## Films that contain calcium: mean nearest-neighbour distance, density of states near the Fermi level and work function

Below are calculated values of the mean nearest-neighbour distance, density of states near the Fermi level and work function for 8 films that contain calcium. The method throughout was PBE, run in SIESTA.

```
crystal            crystal structure                     film  mean nearest-neighbour distance (Å)  DOS within 0.2 eV of the Fermi level (states/eV per atom)  work function (eV)
Ca2N(11-20)                     R-3m                    8.9 Å                                 2.29                                                       0.25               1.245
Ba6Ca4Pd5O15(100)                  –  10 Å, Ca at the surface                                 2.20                                                       0.31               3.084
CaSi(001)                       Cmcm                    7.7 Å                                 2.76                                                       0.49               3.084
Ca2P(11-20)                     R-3m                    6.2 Å                                 2.75                                                       0.53               2.371
BaCa2Si3(100)                      –   8 Å, Ca at the surface                                 2.83                                                       0.58               2.786
BaCaMg4(10-10)                     –  11 Å, Ba at the surface                                 3.22                                                       0.86               1.246
Ca3Co6Ge2As4(101)                  –  11 Å, Ge at the surface                                 2.42                                                       1.05               4.441
Ca2LaY(0001)                       –   9 Å, Ca at the surface                                 3.55                                                       1.56               1.776
```

Where the density of states near the Fermi level is higher, the mean nearest-neighbour distance is mostly larger as well, though not in every case. Compare Ca3Co6Ge2As4(101) and CaSi(001). Although Ca3Co6Ge2As4(101) has the higher density of states near the Fermi level (1.05 states/eV per atom, with 0.49 states/eV per atom for CaSi(001)), its mean nearest-neighbour distance is smaller, at 2.42 Å against 2.76 Å. Mean nearest-neighbour distance runs from 2.20 Å for Ba6Ca4Pd5O15(100) up to 3.55 Å for Ca2LaY(0001).